The table lists the distance to the site's neighbours and change in volume per atom of 10 point defects in crystals that contain sulfur. All values were calculated with PBEsol in VASP 6.6.1.

| crystal | crystal structure | defect | mean distance to neighbours (Å) | change in volume (%) |
|---|---|---|---|---|
| Ti6SeS5 | P-6m2 | 20% Te | 2.7451 | 6.5 |
| Zn4TeSeS2 | Pmm2 | 25% Cl, −3% biaxial strain in the (010) plane | 2.5662 | 4.2 |
| CuRh2S4 | spinel | Ga-doped, cell of 28 atoms | 2.3270 | 1.6 |
| MgS | wurtzite | 6.25% As | 2.5925 | 1.2 |
| ZrSn3S8 | R-3m | 3.12% Sb | 2.9987 | 0.8 |
| ZnS | I-4m2 | 12.5% P, −1% biaxial strain in the (001) plane | 2.2922 | 0.4 |
| Zn3Al2S6 | R3 | 4.17% P | 2.3199 | 0.2 |
| Pb2SeS | P4/nmm | 12.5% As | 2.9609 | -0.4 |
| Zn3SeS2 | P3m1 | 12.5% N | 1.9554 | -4.3 |
| SnPb4S5 | R-3m | 25% Ga | 2.7361 | -6.8 |

The distance to the site's neighbours ranges from 1.9554 Å for Zn3SeS2 with 12.5% N to 2.9987 Å for ZrSn3S8 with 3.12% Sb. In this table, no clear relation is seen between change in volume per atom and distance to the site's neighbours. Averaged over the 4 crystals that contain zinc, the distance to the site's neighbours is 2.2834 Å. Averaged over the others, it is 2.7267 Å.